Every value in the table below is a calculated one: the unnamed code was used with PBEsol to obtain the net spin moment per atom, work function and mean nearest-neighbour distance of 10 films with (10-10) faces.

```
crystal              crystal structure                     film  net moment per atom (μB)  work function (eV)  mean nearest-neighbour distance (Å)
Ti2Ta4C3(10-10)                      –   8 Å, Ti at the surface                     0.191               3.256                               2.1170
Ta4V2C3(10-10)                       –    8 Å, V at the surface                     0.286               3.417                               2.0936
Hf2Mn5Pd3Ge5(10-10)                  –  10 Å, Hf at the surface                     1.007               3.773                               2.5762
EuIn2Bi2(10-10)                  P-3m1                    9.2 Å                     1.407               4.072                               3.0515
Ba2TiMnSe6(10-10)                P-3m1                   18.0 Å                     0.280               4.073                               2.6357
MnInCu4(10-10)                  P6_3mc                    8.4 Å                     0.659               4.496                               2.5050
MnPdGe(10-10)                        –  10 Å, Pd at the surface                     1.181               4.545                               2.5358
FeRu4(10-10)                         –  12 Å, Fe at the surface                     0.450               4.885                               2.5737
K2RhF6(10-10)                        –   10 Å, K at the surface                     0.111               5.280                               2.0958
KNaRhF6(10-10)                       –  10 Å, Na at the surface                     0.111               6.185                               2.0467
```

As a rule, though not without exceptions, the crystals whose net spin moment per atom is larger also have a larger mean nearest-neighbour distance. Not every pair follows this pattern. Compare MnInCu4(10-10) and Ba2TiMnSe6(10-10): MnInCu4(10-10) has the larger net spin moment per atom, 0.659 μB to 0.280 μB, and still its mean nearest-neighbour distance, 2.5050 Å, is smaller than the 2.6357 Å of Ba2TiMnSe6(10-10).